Maximum shift of a host atom, gap between filled and empty levels and outward shift of the neighbours of germanium vacancies

The table lists maximum shift of a host atom, gap between filled and empty levels and outward shift of the neighbours for 10 germanium vacancies, calculated with r2SCAN in the unnamed code.

| crystal | crystal structure | defect | max. shift of a host atom (Å) | gap between filled and empty levels (eV) | mean outward shift of neighbours (Å) |
|---|---|---|---|---|---|
| TlGeI3 | Cmcm | Ge vacancy, cell of 29 atoms | 0.944 | 0.747 | 0.14 |
| TiGeO4 | Cmmm | Ge vacancy, cell of 23 atoms | 0.518 | 0.700 | 0.21 |
| Si5GeC4 | I-4 | Ge vacancy, cell of 39 atoms | 0.330 | 0.688 | -0.24 |
| GeSnO4 | P2/c | Ge vacancy, cell of 23 atoms | 0.258 | 0.372 | 0.14 |
| IrGeP | Pmn2_1 | Ge vacancy, cell of 23 atoms | 0.323 | 0.292 | 0.04 |
| Ge15Sn | P3m1 | Ge vacancy (site 1 of 15), cell of 47 atoms | 0.367 | 0.000 | -0.35 |
| Si5Ge7Sn2 | Imm2 | Ge vacancy (site 2 of 4), cell of 27 atoms | 1.825 | 0.000 | -0.46 |
| SiGe4 | Imm2 | Ge vacancy (site 3 of 5), cell of 29 atoms | 0.889 | 0.000 | -0.46 |
| Ge2Sn4Te3Se3 | Pm | Ge vacancy (next to 1 Se and 5 Te), cell of 23 atoms | 0.366 | 0.000 | 0.03 |
| Si4Ge5Sn | I-4m2 | Ge vacancy (site 1 of 3), cell of 29 atoms | 2.417 | 0.000 | -0.64 |

With gap between filled and empty levels of 0.700 eV and 0.688 eV, the Ge vacancy in TiGeO4 and the Ge vacancy in Si5GeC4 are near twins in that respect. In outward shift of the neighbours they differ: 0.21 Å and -0.24 Å. In most pairs of crystals, the one with the larger gap between filled and empty levels also has the larger outward shift of the neighbours. The Ge vacancy in Si5GeC4 and the Ge vacancy in IrGeP break the pattern. Gap between filled and empty levels: 0.688 eV for the Ge vacancy in Si5GeC4, 0.292 eV for the Ge vacancy in IrGeP. Outward shift of the neighbours: -0.24 Å for the Ge vacancy in Si5GeC4, 0.04 Å for the Ge vacancy in IrGeP, so the outward shift of the neighbours of the Ge vacancy in Si5GeC4 is smaller. For the 5 crystals that contain tin, the mean gap between filled and empty levels comes to 0.074 eV. The other crystals give 0.485 eV.